Crystals that contain lanthanum: density of states near the Fermi level, formation energy and volume per atom

For 15 crystals that contain lanthanum we calculated the density of states near the Fermi level, formation energy and volume per atom with PBEsol in GPAW 26.7.0. The values are set out in the following table. The mean atomic mass column comes from the formula alone and involves no calculation.

```
crystal             DOS within 0.2 eV of the Fermi level (states/eV per atom)  formation energy (eV/atom)  mean atomic mass (u)  volume per atom (Å³)
LaZnNi4 (P-6m2)                                                          0.73                      -0.323                    73                 14.28
LaFe2P2 (I4/mmm)                                                         0.71                      -1.070                    63                 15.40
La2Cd3Pt3 (Amm2)                                                         0.60                      -0.598                   150                 21.99
LaPt2GePb (Pmm2)                                                         0.57                      -0.721                   162                 21.44
LaSi2Ge2 (P-3m1)                                                         0.54                      -0.299                    68                 21.16
KLaIrO4 (I4mm)                                                           0.51                      -1.895                    62                 13.54
LaPt2Sn (P4/mmm)                                                         0.45                      -0.711                   162                 20.86
LaZn3Si2 (P6/mmm)                                                        0.45                      -0.218                    65                 17.66
LaNi2As2 (I4/mmm)                                                        0.42                      -0.874                    81                 16.77
LaYTi2O6 (P4/mmm)                                                        0.39                      -3.171                    42                 11.66
LaInN2 (P4/mmm)                                                          0.34                      -0.474                    70                 15.71
LaIrSi3 (I4mm)                                                           0.32                      -0.904                    83                 17.83
LaPd2As2 (I4/mmm)                                                        0.32                      -0.931                   100                 19.09
La2Be3Sb4 (P-6m2)                                                        0.29                      -0.260                    88                 28.54
LaGa2BiS6 (P4/mmm)                                                       0.25                      -0.605                    68                 20.60
```

For volume per atom, the extremes are La2Be3Sb4 at 28.54 Å³ and LaYTi2O6 at 11.66 Å³, the former being the largest and the latter the smallest in the table. On the whole, crystals with a larger volume per atom also have a higher mean atomic mass. LaSi2Ge2 and LaIrSi3 are an exception: the volume per atom of LaSi2Ge2 is larger (21.16 Å³ against 17.83 Å³), but its mean atomic mass of 68 u is lower than that of LaIrSi3 (83 u).